### Calculated maximum gap near the Fermi level and maximum atomic spin moment, cadmium-doped crystals

The following table holds maximum gap near the Fermi level and maximum atomic spin moment of 8 cadmium-doped crystals, as computed with LDA in VASP 6.6.1.

```
crystal     crystal structure                      defect  max. gap near the Fermi level (eV)  max. spin moment of an atom (μB)
LiAlO2                   R-3m  Cd-doped, cell of 64 atoms                                5.09                              0.25
ScAlO3                    R3c  Cd-doped, cell of 40 atoms                                4.25                              0.10
AlN                  wurtzite  Cd-doped, cell of 36 atoms                                3.68                              0.11
ScAlGaInO6                 R3  Cd-doped, cell of 40 atoms                                2.81                              0.11
AlGa2InO6                  R3  Cd-doped, cell of 40 atoms                                2.73                              0.10
ScIn3O6                    R3  Cd-doped, cell of 40 atoms                                2.12                              0.10
Ga3InO6                    R3  Cd-doped, cell of 40 atoms                                2.00                              0.09
AlIn3O6                    R3  Cd-doped, cell of 40 atoms                                1.73                              0.09
```

The maximum gap near the Fermi level is largest for Cd-doped LiAlO2 (5.09 eV) and smallest for Cd-doped AlIn3O6 (1.73 eV). The table shows the maximum gap near the Fermi level mostly following the maximum atomic spin moment: larger maximum atomic spin moment, larger maximum gap near the Fermi level. Compare Cd-doped ScAlGaInO6 with Cd-doped ScAlO3: the maximum atomic spin moment of Cd-doped ScAlGaInO6 is larger (0.11 μB against 0.10 μB), and still its maximum gap near the Fermi level is smaller, at 2.81 eV against 4.25 eV. We split the table: 5 crystals contain indium and average 2.28 eV for the maximum gap near the Fermi level, the remaining ones 4.34 eV.